Films that contain tellurium and their calculated ionisation energy, electron affinity and band gap

Gathered in the table are 9 films that contain tellurium, together with their ionisation energy, electron affinity and band gap as calculated with VASP 6.6.1 using HSE06. The structures had been optimised beforehand with r2SCAN, a different method from that of the present calculations.

| crystal | crystal structure | film | ionisation energy (eV) | electron affinity (eV) | band gap (eV) |
|---|---|---|---|---|---|
| Ge2Sb2Te5(010) | Cm | 9.0 Å | 4.8 | 4.661 | 0.17 |
| ZnHg4Te5(11-20) | R3m | 4.5 Å | 5.6 | 3.454 | 2.10 |
| ZnHg2Te3(010) | Imm2 | 13.8 Å | 5.4 | 4.116 | 1.28 |
| Zn2CdHg3Te6(010) | Cm | 6.7 Å | 5.9 | 3.574 | 2.30 |
| GeSnSb2Te5(010) | Cm | 6.2 Å | 4.8 | 3.659 | 1.15 |
| Cd4Te2SeS(11-20) | R3m | 11.0 Å | 5.9 | 3.937 | 1.98 |
| MgTe(10-10) | NiAs type | 18.1 Å | 6.1 | 4.293 | 1.80 |
| Zn5TeS4(100) | I-4m2 | 7.8 Å | 5.6 | 3.167 | 2.41 |
| HgTe(110) | zinc blende | 13.8 Å | 5.3 | 4.374 | 0.92 |

Zn5TeS4(100) has the smallest electron affinity in the table, 3.167 eV, whereas that of Ge2Sb2Te5(010), 4.661 eV, is the largest. On the whole, the electron affinity and the band gap move in opposite directions: where the electron affinity is larger, the band gap is usually smaller. A counterexample is provided by MgTe(10-10), whose electron affinity is larger than that of GeSnSb2Te5(010) (4.293 eV against 3.659 eV) while its band gap is larger (1.80 eV against 1.15 eV). A mean electron affinity of 3.578 eV is found for the 4 crystals that contain zinc, whereas the others reach an average of 4.185 eV.